Below are minimum direct gap, electron affinity and ionisation energy of 13 single layers, all computed with r2SCAN using GPAW 26.7.0. Structures were relaxed beforehand with LDA.

```
crystal,minimum direct gap (eV),electron affinity (eV),ionisation energy (eV)
PbO,2.816,2.2,5.0
ZnCd3Cl8,4.974,3.1,8.1
ZnCd3I8,2.809,3.6,6.4
WMoSe4,1.716,3.7,5.4
SnBi2Te4,1.001,4.2,5.1
GaSBr,1.899,4.7,6.5
Zr2Se3S,0.709,5.2,5.9
ZrHfSeS3,1.067,5.2,6.2
GeSnSe4,0.658,5.5,6.0
CoSBr,0.201,5.6,5.7
HfSnS4,1.488,6.2,6.8
ZrSnS4,1.359,6.2,6.8
TiSnS4,0.952,6.3,6.5
```

A larger minimum direct gap mostly goes with a smaller electron affinity. This does not hold for HfSnS4 and Zr2Se3S. Although HfSnS4 has the larger minimum direct gap (1.488 eV against 0.709 eV), its electron affinity of 6.2 eV is larger than the 5.2 eV of Zr2Se3S. The largest minimum direct gap belongs to ZnCd3Cl8 (4.974 eV), the smallest to CoSBr (0.201 eV).